### Films with (11-20) faces compared by mean nearest-neighbour distance and surface energy

This table gives mean nearest-neighbour distance and surface energy for 12 films with (11-20) faces. None of these values are measured. They come from MACE-MPA-0+D3(BJ) calculations carried out in MACE.

\begin{tabular}{lrrrr}
\hline
crystal & crystal structure & film & mean nearest-neighbour distance (Å) & surface energy (J/m²) \\
\hline
Mg3Bi2(11-20) & P-3m1 & 4.7 Å & 2.94 & 0.57 \\
GaInN2(11-20) & R3m & 10.2 Å & 1.97 & 1.51 \\
ScInO3(11-20) & R3c & 8.1 Å & 2.06 & 1.65 \\
ZnHgSeS(11-20) & P3m1 & 6.2 Å & 2.39 & 0.42 \\
MgZnO2(11-20) & R-3m & 7.6 Å & 2.06 & 2.20 \\
AlInCdO4(11-20) & R3m & 8.4 Å & 1.98 & 1.12 \\
MgZnPI(11-20) & P3m1 & 4.3 Å & 2.38 & 0.43 \\
ZnAl4As4Se(11-20) & R3m & 4.0 Å & 2.41 & 0.77 \\
CdHgSeS(11-20) & R3m & 8.5 Å & 2.54 & 0.37 \\
CdHgTeSe(11-20) & R3m & 6.8 Å & 2.68 & 0.32 \\
Cd3Hg2SeS4(11-20) & R3m & 4.2 Å & 2.50 & 0.37 \\
Mg3Se2S(11-20) & P3m1 & 8.3 Å & 2.46 & 0.66 \\
\hline
\end{tabular}

The surface energy is highest for MgZnO2(11-20) (2.20 J/m²) and lowest for CdHgTeSe(11-20) (0.32 J/m²). Crystals with a larger mean nearest-neighbour distance mostly have a lower surface energy, though this is a tendency and not a strict rule. Mg3Bi2(11-20) and Cd3Hg2SeS4(11-20) go against this trend. Mg3Bi2(11-20) has the larger mean nearest-neighbour distance of the two (2.94 Å against 2.50 Å), yet its surface energy (0.57 J/m²) is higher than that of Cd3Hg2SeS4(11-20) (0.37 J/m²).